**Mean nearest-neighbour distance, maximum zone-centre phonon frequency without LO shift, elastic constant C44 and elastic constant C11 of crystals that contain carbon**

The following table gives the mean nearest-neighbour distance, maximum zone-centre phonon frequency without LO shift, elastic constant C44 and elastic constant C11 of 15 crystals that contain carbon. The values are results of PET-MAD-S 1.6 calculations carried out in UPET.

| crystal | structure | mean nearest-neighbour distance (Å) | max. phonon at Γ, no LO shift (cm⁻¹) | C44 (GPa) | C11 (GPa) |
|---|---|---|---|---|---|
| NbSiC | P4/nmm | 1.94 | 813 | 20 | 314.5 |
| Zr2TaSi3C6 | P3m1 | 1.98 | 843 | 30 | 333.9 |
| Na2AlBC2 | P-6m2 | 2.12 | 989 | 34 | 237.7 |
| Ti2NbCN2 | I4/mmm | 2.14 | 589 | 126 | 462.2 |
| ZrMoCN | P3m1 | 2.20 | 625 | 174 | 424.7 |
| TiNb3WC5 | R3m | 2.20 | 627 | 194 | 451.1 |
| Ta2Nb2MoC5 | R-3m | 2.22 | 605 | 190 | 423.0 |
| TaNb3WC5 | R3m | 2.22 | 615 | 191 | 435.5 |
| HfTa2MoC4 | R3m | 2.22 | 650 | 204 | 448.6 |
| Sc4CN3 | Pm-3m | 2.26 | 529 | 154 | 368.5 |
| Ge4SnC | P3m1 | 2.27 | 623 | 35 | 102.7 |
| Sc2CN | P4/mmm | 2.28 | 508 | 136 | 302.1 |
| NbWSiC | P3m1 | 2.31 | 651 | 183 | 375.4 |
| Pb3C | P-4m2 | 2.56 | 479 | 5 | 43.2 |
| Ge2Sn9C | P3m1 | 2.63 | 549 | 18 | 69.8 |

On the whole, the elastic constant C44 is higher where the elastic constant C11 is higher. A departure from this is found for Ti2NbCN2 and Ta2Nb2MoC5. Although the elastic constant C11 of Ti2NbCN2 is higher (462.2 GPa versus 423.0 GPa), its elastic constant C44 is lower (126 GPa versus 190 GPa). For the 3 crystals that contain molybdenum, the mean elastic constant C44 comes to 189 GPa. The remaining crystals average 94 GPa.